Calculated volume per atom, refractive index and effective electron mass of crystals of 5 elements

Calculations with r2SCAN in the unnamed code gave the volume per atom, refractive index and effective electron mass of 6 crystals of 5 elements. The table below shows the results.

```
crystal       structure  volume per atom (Å³)  long-wavelength refractive index  electron mass (mₑ)
GaAg2BSe2S2          C2                 20.28                             2.705                 0.2
Zn2AlAgSe2S2       Fmm2                 21.96                             2.421                 0.2
CuAg2C3S3N3          Cm                 20.52                             1.934                 0.6
BaSrCa2Nb2O9      P-3m1                 15.71                             1.919                 0.8
TiSiGeSnO8           P1                 18.30                             1.626                 0.9
Cs2AsPH4O8           Pm                 15.02                             1.553                 0.6
```

The table shows a tendency. The higher the refractive index, the larger the volume per atom, in most cases. GaAg2BSe2S2 goes against this tendency when set beside Zn2AlAgSe2S2. Its refractive index is higher (2.705 against 2.421). Its volume per atom is smaller (20.28 Å³ against 21.96 Å³). CuAg2C3S3N3 and BaSrCa2Nb2O9 have nearly the same refractive index, 1.934 and 1.919. Their volume per atom differs clearly, at 20.52 Å³ and 15.71 Å³. Averaged over the 3 crystals that contain silver, the volume per atom is 20.92 Å³. Averaged over the others, it is 16.34 Å³. Some of these crystals exist only on paper. Calculations of this kind do not show which of them can be made.